Band gaps calculated for crystals that contain gallium

We calculated the band gaps of 10 crystals that contain gallium with r2SCAN, using VASP, and collect the results in the table below. Structural relaxation had been carried out separately with PBEsol before the properties were computed. The mean atomic mass is included for reference and is fixed by the formula, independent of the calculations.

```
crystal      structure  band gap (eV)  mean atomic mass (u)
GaAlN2              Cm            3.5                    31
Ga2O3             R-3c            3.4                    37
GaIn3O6             R3            2.0                    51
Al6GaP7            R3m            1.8                    32
GaInBN3             Cm            1.6                    40
AlGa8InSb10         Pm            0.4                    96
Ga2Cu4O7      P6_3/mmc            0.0                    39
AlGaIn2Se6       P-6m2            0.0                    80
VGaGe2             R3m            0.0                    66
GaCu2Ag          F-43m            0.0                    76
```

A higher mean atomic mass is, for most of the crystals, accompanied by a smaller band gap. This trend is not without exceptions. AlGa8InSb10 has a higher mean atomic mass than Ga2Cu4O7 (96 u against 39 u), yet its band gap is larger (0.4 eV against 0.0 eV).

Not every crystal treated here is necessarily one that can be made, since calculations of this kind do not show this, and some exist only on paper.